The table below lists the Poisson's ratio, shear modulus and elastic constant C44 of 10 crystals that contain magnesium, all calculated with PET-OMAD-S in UPET 0.3.1.

```
crystal,structure,Poisson's ratio,shear modulus (GPa),C44 (GPa)
SrMg2InSn,I4mm,0.26,21.8,26.53
Mg2HgS3,P3m1,0.37,16.0,14.62
Mg2AlAgTe4,I-42m,0.34,14.5,18.80
Mg3ZnGe2O8,R-3m,0.27,92.4,88.19
Li3MgAl4,P-4m2,0.33,17.9,25.25
MgCd3SeS3,R3m,0.37,15.9,13.85
Mg8TeSe4S3,R-3m,0.23,42.0,43.18
MgCdSeS,P3m1,0.38,14.2,12.46
MgNiO3,R-3,0.28,89.5,92.99
SrMgCuSb2,P3m1,0.36,13.8,20.82
```

The highest shear modulus belongs to Mg3ZnGe2O8 (92.4 GPa), the lowest to SrMgCuSb2 (13.8 GPa). Crystals with a higher shear modulus mostly have a higher elastic constant C44 as well, though not in every case. MgCd3SeS3 and SrMgCuSb2 go against this. MgCd3SeS3 has the higher shear modulus of the two (15.9 GPa against 13.8 GPa), yet its elastic constant C44 is lower: 13.85 GPa against 20.82 GPa.